**Crystals of space group F-43m: density, elastic constant C11 and elastic constant C12**

The table lists the density, elastic constant C11 and elastic constant C12 of 6 crystals of space group F-43m, calculated with PET-OMat-S in UPET.

| crystal | density (g/cm³) | C11 (GPa) | C12 (GPa) |
|---|---|---|---|
| BaInCuH6 | 4.514 | 78.5 | 34.93 |
| Mg2GaTl | 5.826 | 36.5 | 43.74 |
| Cu2AgSb | 8.750 | 62.8 | 107.53 |
| InNiCu2 | 9.061 | 126.1 | 128.68 |
| LiGaCuAu | 9.671 | 82.1 | 85.68 |
| CuAgPdSn | 9.840 | 106.4 | 107.72 |

In the table, CuAgPdSn has the highest density, at 9.840 g/cm³, and BaInCuH6 has the lowest density, at 4.514 g/cm³. The density and the elastic constant C12 tend to rise together. An exception: LiGaCuAu, with a higher density than Cu2AgSb (9.671 g/cm³ against 8.750 g/cm³), has an elastic constant C12 of 85.68 GPa, which is lower than the 107.53 GPa of Cu2AgSb. Whether every crystal listed here can be made is not determined by these calculations, and some are known only as calculated structures.